We calculate the elastic constant C33 and transverse speed of sound of 13 crystals of space group R-3m with WC, using SIESTA, and collect the results in the table below.

\begin{tabular}{lrr}
\hline
crystal & C33 (GPa) & transverse speed of sound (km/s) \\
\hline
MgGeN2 & 412.8 & 5.329 \\
Ta2Al3Co & 355.9 & 3.527 \\
MgZrN2 & 339.8 & 5.063 \\
MgSnN2 & 321.8 & 4.455 \\
MgPbN2 & 259.8 & 3.378 \\
LuTeF & 165.7 & 1.716 \\
CaPbF4 & 134.1 & 2.156 \\
Hg2SeS & 113.7 & 1.641 \\
InAgS2 & 105.0 & 1.945 \\
Sn2SeS3 & 83.9 & 2.286 \\
NaSbSe2 & 50.3 & 2.168 \\
Na4HgSb2 & 46.2 & 1.512 \\
Sr2AsBr & 42.5 & 2.131 \\
\hline
\end{tabular}

With 5.329 km/s, MgGeN2 tops the table in transverse speed of sound, and Na4HgSb2 comes last with 1.512 km/s. In most cases, the crystal with the higher elastic constant C33 also has the higher transverse speed of sound.

Compared with Sn2SeS3, LuTeF has a higher elastic constant C33 (165.7 GPa against 83.9 GPa) but a lower transverse speed of sound (1.716 km/s against 2.286 km/s), contrary to the trend. The comparison of Hg2SeS with NaSbSe2 yields another exception. Here Hg2SeS shows the higher elastic constant C33, 113.7 GPa against 50.3 GPa, and nonetheless its transverse speed of sound is lower, 1.641 km/s against 2.168 km/s. In the series MgGeN2 5.329 km/s, MgSnN2 4.455 km/s, MgPbN2 3.378 km/s, where only one element moves down its group, the transverse speed of sound falls at every step. Crystals that contain magnesium, 4 in number, reach a mean transverse speed of sound of 4.556 km/s, while the others reach 2.120 km/s.